Table of minimum direct gaps for crystals that contain sulfur

Scope: 19 crystals that contain sulfur. Quantities: minimum direct gaps. Method: PBE0@PBE, run in GPAW. Structures: relaxed in advance with PBE+D3(BJ), not with the method used for these values. Mean atomic mass is derived from the formula, not from the calculations.

```
crystal     structure  mean atomic mass (u)  minimum direct gap (eV)
Mo4Se7S          P3m1                  80.7                      2.1
ZrHf2S6           R-3                  71.2                      3.1
W2TeS3         Pmn2_1                  98.6                      2.3
ZrS2        CdI2 type                  51.8                      3.2
NbS2Cl2          C2/m                  45.6                      3.0
SnS2           P6_3mc                  60.9                      2.9
Hf2SnSe3S3         Cm                  89.9                      2.3
Zn2SO4           P2/c                  32.4                      5.0
Au2WS4          P-42m                 100.9                      2.4
WSeS            P-6m2                  98.3                      2.2
W2SeS3           P3m1                  90.5                      2.6
HfSeS            C2/m                  96.5                      2.1
NaHS           P4/nmm                  18.7                      5.1
WS2          P6_3/mmc                  82.7                      3.1
Sb4Te4SeS          Cm                 110.8                      0.9
W3MoS8          P-6m2                  75.3                      2.9
Al2SeS          P-6m2                  41.2                      3.8
WSeS             C2/m                  98.3                      2.5
HfSnSe2S2        P3m1                  86.5                      2.8
```

The extremes of minimum direct gap are 5.1 eV for NaHS and 0.9 eV for Sb4Te4SeS. As a rule, the minimum direct gap is smaller for the crystals whose mean atomic mass is higher.

WSeS (C2/m) departs from the tendency relative to Mo4Se7S: a higher mean atomic mass (98.3 u against 80.7 u) with a larger minimum direct gap (2.5 eV against 2.1 eV). Likewise, Au2WS4 and HfSeS do not follow the tendency: although the mean atomic mass of Au2WS4 (100.9 u) is higher than that of HfSeS (96.5 u), the minimum direct gap of Au2WS4 (2.4 eV) is larger than that of HfSeS (2.1 eV). For the 9 crystals that contain selenium, the mean minimum direct gap is 2.4 eV, compared with 3.3 eV for the others. Caveat: these results do not establish that every crystal here can be made. Some exist only on paper.